## Calculated defect formation energy, outward shift of the neighbours and maximum shift of a host atom of aluminium vacancies in crystals that contain gold

The table below holds 6 aluminium vacancies in crystals that contain gold. Its columns give the defect formation energy, outward shift of the neighbours and maximum shift of a host atom. The values come from calculations with PET-OMAD-S in UPET 0.3.1.

| crystal | crystal structure | defect | defect formation energy (eV) | mean outward shift of neighbours (Å) | max. shift of a host atom (Å) |
|---|---|---|---|---|---|
| Al2Au | I4/mcm | Al vacancy, cell of 23 atoms | 0.51 | 0.146 | 0.70 |
| AlGaAu | R-3m | Al vacancy, cell of 23 atoms | 1.43 | 0.037 | 0.09 |
| MgAlAu2 | P6_3/mmc | Al vacancy, cell of 31 atoms | 1.49 | 0.012 | 0.07 |
| Zr2Al3Au | R-3m | Al vacancy, cell of 47 atoms | 2.33 | -0.075 | 0.09 |
| Hf2Al3Au | R-3m | Al vacancy, cell of 23 atoms | 2.11 | -0.093 | 0.11 |
| Hf4Al6AgAu | C2/m | Al vacancy (next to 2 Ag and 4 Al), cell of 35 atoms | 2.12 | -0.114 | 0.14 |

Of all crystals in the table, the Al vacancy in Zr2Al3Au has the highest defect formation energy, at 2.33 eV. The lowest defect formation energy belongs to the Al vacancy in Al2Au, at 0.51 eV. A higher defect formation energy usually means a smaller outward shift of the neighbours in this table. The link is a tendency, not an exact one. The Al vacancy in Zr2Al3Au and the Al vacancy in Hf2Al3Au do not fit the tendency. The Al vacancy in Zr2Al3Au has a higher defect formation energy (2.33 eV, against 2.11 eV for the Al vacancy in Hf2Al3Au). Its outward shift of the neighbours is larger all the same (-0.075 Å, against -0.093 Å).

Each defect is neutral. The reference for its energy is exchange of atoms with the pure elements.